The table lists the Fermi velocity and net spin moment per atom of 12 crystals that contain palladium, calculated with PBE in VASP. The geometries were taken from an earlier relaxation with PBEsol.

```
crystal   structure  mean Fermi velocity (×10⁵ m/s)  net moment per atom (μB)
CoPdGe2        Pmm2                             2.9                      0.07
NiPd           R-3m                             2.9                      0.50
Ni2Pd         P-3m1                             2.6                      0.54
NiPd         P4/mmm                             2.9                      0.54
CoNiPd2          Cm                             2.7                      0.80
CoNiPd         P3m1                             3.1                      0.91
FePd2Pt       F-43m                             3.0                      0.99
CoPd           R-3m                             3.5                      1.09
MnNiPd2        Pmm2                             2.3                      1.15
FeNiPdPt       Pmmm                             3.1                      1.16
MnCoNiPd       Pmm2                             2.8                      1.55
Mn2FePd      P4/mmm                             2.8                      1.97
```

The Fermi velocity is highest for CoPd, with 3.5 ×10⁵ m/s, and lowest for MnNiPd2, with 2.3 ×10⁵ m/s. A clear connection between the net spin moment per atom and the Fermi velocity is not apparent in these data.

MnNiPd2 and FeNiPdPt have nearly the same net spin moment per atom (1.15 μB and 1.16 μB) but clearly different values of the Fermi velocity (2.3 ×10⁵ m/s and 3.1 ×10⁵ m/s). The 3 crystals that contain manganese have a mean Fermi velocity of 2.6 ×10⁵ m/s, the others one of 3.0 ×10⁵ m/s.